Formation energy and Young's modulus of crystals of three elements

What follows is a table of 13 crystals of three elements. The formation energy and Young's modulus given for each were calculated in UPET with PET-MAD-S 1.6.

| crystal | formation energy (eV/atom) | Young's modulus (GPa) |
|---|---|---|
| TaNb3C4 (Cmmm) | -0.706 | 305.99 |
| SrZrSb2 (R-3m) | -1.003 | 77.07 |
| Ru3WN4 (P-3m1) | 0.258 | 173.80 |
| HfTiB2 (Pmc2_1) | -0.879 | 349.13 |
| Nb4AsP3 (C2) | -1.022 | 244.64 |
| LaY4N5 (R-3m) | -1.913 | 260.24 |
| Ta4RuOs3 (C2) | -0.277 | 239.78 |
| Mg3Te2Se (C2/m) | -1.125 | 82.96 |
| WMoSi4 (Cmme) | -0.389 | 407.14 |
| W3MoSi8 (Immm) | -0.349 | 406.92 |
| MgHf3N4 (Pm-3m) | -1.828 | 422.09 |
| NbSi4C5 (P3m1) | -0.187 | 320.45 |
| Cd3AsP (Cmme) | 0.028 | 53.74 |

If one sorts the table by formation energy, the Young's modulus shows no clear pattern along the list. Compare SrZrSb2 and Nb4AsP3, whose formation energy values, -1.003 eV/atom and -1.022 eV/atom, nearly coincide. The Young's modulus is 77.07 GPa for SrZrSb2 and 244.64 GPa for Nb4AsP3, a clear difference.